# Computed transverse speed of sound and volume per atom for crystals of space group Pmm2

The table below lists the transverse speed of sound and volume per atom of 9 crystals of space group Pmm2, all calculated with r2SCAN in the unnamed code.

| crystal | transverse speed of sound (km/s) | volume per atom (Å³) |
|---|---|---|
| In6Sb3AsP2 | 2.192 | 30.71 |
| Ca2In2O5 | 2.706 | 15.53 |
| Si7Ge | 4.967 | 20.44 |
| AlCuRh2 | 3.043 | 13.23 |
| TaW2MoC4 | 4.201 | 10.65 |
| InCuSeS | 2.180 | 22.84 |
| AlGa3Bi3P | 2.117 | 28.73 |
| AlGa3Bi3As | 2.074 | 29.54 |
| TaNbCN | 4.137 | 11.14 |

Among the entries, In6Sb3AsP2 has the largest volume per atom at 30.71 Å³, while TaW2MoC4 has the smallest, at 10.65 Å³. The volume per atom and the transverse speed of sound tend to move in opposite directions: where the volume per atom is larger, the transverse speed of sound is mostly lower. The tendency does not hold for every pair. In6Sb3AsP2 has the larger volume per atom (30.71 Å³ against 28.73 Å³ for AlGa3Bi3P), yet its transverse speed of sound of 2.192 km/s is higher than that of AlGa3Bi3P, at 2.117 km/s.